### Computed density, formation energy and mean nearest-neighbour distance for a set of crystals of space group Pmm2

For 12 crystals of space group Pmm2, the density, formation energy and mean nearest-neighbour distance were calculated with PBE, using CP2K 2026.2. The results are gathered in the table below. The column with the mean atomic mass is not calculated. Its values follow from the formula of each crystal.

```
crystal	mean atomic mass (u)	density (g/cm³)	formation energy (eV/atom)	mean nearest-neighbour distance (Å)
Si5Ge2C5	28.8	3.823	0.4614	1.9309
Si5Ge2Pb5	110.1	6.245	0.3391	2.6102
InBSbAs	80.6	5.615	0.2987	2.3161
AlIn3Sb3N	93.8	5.366	0.1063	2.5925
Rh3Ir	125.2	14.564	0.0325	2.7098
TaNb3Sb4	118.3	9.004	-0.0588	2.8189
Ti2NbVSi4	44.0	4.974	-0.3958	2.5679
SnPbSeS	109.2	6.346	-0.4948	2.9129
Sc2Ga2SbAsP2	61.0	3.821	-0.5085	2.5154
TaNb3As2P2	83.9	8.224	-0.8234	2.5796
SiGe3O8	31.2	5.477	-1.7306	1.8528
K2TaNbO6	44.8	5.613	-2.6322	2.0941
```

Of all the crystals listed, SnPbSeS has the largest mean nearest-neighbour distance, at 2.9129 Å. The smallest mean nearest-neighbour distance belongs to SiGe3O8, at 1.8528 Å. If we compare the mean atomic mass with the mean nearest-neighbour distance, we see a general tendency for a higher mean atomic mass to come with a larger mean nearest-neighbour distance.

We should not read too much into this tendency. For InBSbAs the mean atomic mass is 80.6 u and for Ti2NbVSi4 it is 44.0 u, so InBSbAs has the higher mean atomic mass. Its mean nearest-neighbour distance, however, is smaller, at 2.3161 Å against 2.5679 Å. Likewise, Rh3Ir has a higher mean atomic mass than SnPbSeS (125.2 u and 109.2 u), and still its mean nearest-neighbour distance is smaller, at 2.7098 Å for Rh3Ir and 2.9129 Å for SnPbSeS.

Since PBE usually gives slightly larger volumes than measured, the densities it gives are usually slightly too low.